The table below lists the density of states near the Fermi level and work function of 10 films with (100) faces, all calculated with vdW-DF in SIESTA 5.4.2. The atomic positions and cell shapes are relaxed beforehand with PBE.

```
crystal            crystal structure                    film  DOS within 0.2 eV of the Fermi level (states/eV per atom)  work function (eV)
TaVP2(100)                      Imm2                   8.1 Å                                                      0.859                 4.6
TiPdSi2(100)                  Pmn2_1                   7.8 Å                                                      0.555                 4.4
Al3Co5Cu5Sn2(100)                  –  7 Å, Sn at the surface                                                      0.870                 4.2
Al5As2N3(100)                  I-4m2                   5.3 Å                                                      0.102                 4.1
VAl3(100)                     I4/mmm                   3.8 Å                                                      0.765                 4.1
Al3In2Co5Cu5(100)                  –  7 Å, In at the surface                                                      0.894                 4.1
TaWN2(100)                      Imm2                   4.4 Å                                                      0.837                 3.9
Ti2Al3Co5Cu5(100)                  –  7 Å, Ti at the surface                                                      0.793                 3.6
TaW(100)                        Cmmm                   6.5 Å                                                      1.579                 3.5
ZrHfSi2(100)                  P2_1/m                  15.9 Å                                                      0.442                 3.4
```

The largest work function belongs to TaVP2(100) (4.6 eV) and the smallest to ZrHfSi2(100) (3.4 eV). In these crystals, the work function does not follow the density of states near the Fermi level in any clear way.